Calculated volume per atom, maximum zone-centre phonon frequency without LO shift, formation energy and minimum optical phonon frequency for crystals that contain zirconium

We now look at 13 crystals that contain zirconium. Their volume per atom, maximum zone-centre phonon frequency without LO shift, formation energy and minimum optical phonon frequency, as given below, come from MACE-MPA-0+D3(BJ) calculations carried out in MACE.

| crystal | volume per atom (Å³) | max. phonon at Γ, no LO shift (cm⁻¹) | formation energy (eV/atom) | min. optical phonon at Γ (cm⁻¹) |
|---|---|---|---|---|
| ZrSiO4 (I-4m2) | 11.6 | 771 | -3.0116 | 115.5 |
| Zr3Se4S2 (C2/m) | 23.7 | 293 | -1.4528 | 58.5 |
| BaZr2PbO6 (Pmm2) | 15.1 | 712 | -3.0497 | 40.7 |
| ZrSn3S8 (C2/m) | 22.2 | 340 | -0.8038 | 31.1 |
| Ba2ZrPbO6 (P4/mmm) | 15.6 | 698 | -2.7034 | -64.6 |
| ZrHfTi2Se8 (Pmm2) | 23.9 | 257 | -1.0930 | -65.9 |
| ZrHfPb2O6 (P4mm) | 14.6 | 748 | -2.7067 | -71.1 |
| Sr2ZrSnO6 (I4/m) | 13.8 | 749 | -3.0121 | -80.1 |
| ZrSb2H2O6 (P-3m1) | 15.1 | 1958 | -1.4653 | -88.3 |
| ZrSnPb2O6 (Amm2) | 14.4 | 731 | -2.1334 | -88.3 |
| SrCaZr2O6 (Cmmm) | 13.8 | 749 | -3.4402 | -112.7 |
| ZrAl2PbO6 (R32) | 10.7 | 761 | -2.7629 | -245.0 |
| LiZr2BiO6 (P4/mmm) | 14.2 | 791 | -2.5680 | -247.7 |

ZrHfTi2Se8 has the largest volume per atom of the table, 23.9 Å³. At the other end is ZrAl2PbO6, with 10.7 Å³. There is a general tendency for the maximum zone-centre phonon frequency without LO shift to be lower in crystals whose volume per atom is larger. Not every pair follows this. Although ZrSb2H2O6 has a larger volume per atom than Sr2ZrSnO6 (15.1 Å³ against 13.8 Å³), its maximum zone-centre phonon frequency without LO shift is higher (1958 cm⁻¹ against 749 cm⁻¹).

A negative frequency in the table above marks an imaginary phonon mode. Whenever such a mode appears, we conclude that the structure is not stable in the form that was computed. Calculations of this kind do not tell us whether all of these crystals can actually be made. Some of them exist only on paper.